For 11 crystals of space group P3m1 that contain sulfur, the density and mean nearest-neighbour distance were calculated with PBE, using CP2K, and are summarised in the table. Mean atomic masses are given for reference and were obtained from the formulae, not from the calculations.

```
crystal,density (g/cm³),mean atomic mass (u),mean nearest-neighbour distance (Å)
Zn4SeS3,4.300,55,2.3756
Ni2Pd2Te2SeS,7.748,87,2.5910
ReWMoS9,3.842,63,2.1727
Zn2CdS3,4.250,57,2.3866
Cd3SeS2,4.843,80,2.5903
CaTiSO2,3.539,30,2.1384
Hg2SeS,7.299,128,2.6364
Zn6TeS5,4.330,57,2.3810
Zn2Hg2TeS3,6.069,94,2.5031
HgPbTeS,6.511,142,2.8064
LiVSO,3.784,26,2.1748
```

A general tendency is seen: as the mean nearest-neighbour distance becomes larger, the density mostly becomes higher too. One departure from this is found for HgPbTeS compared with Ni2Pd2Te2SeS. The mean nearest-neighbour distance is larger for HgPbTeS (2.8064 Å against 2.5910 Å), but the density is lower (6.511 g/cm³ against 7.748 g/cm³).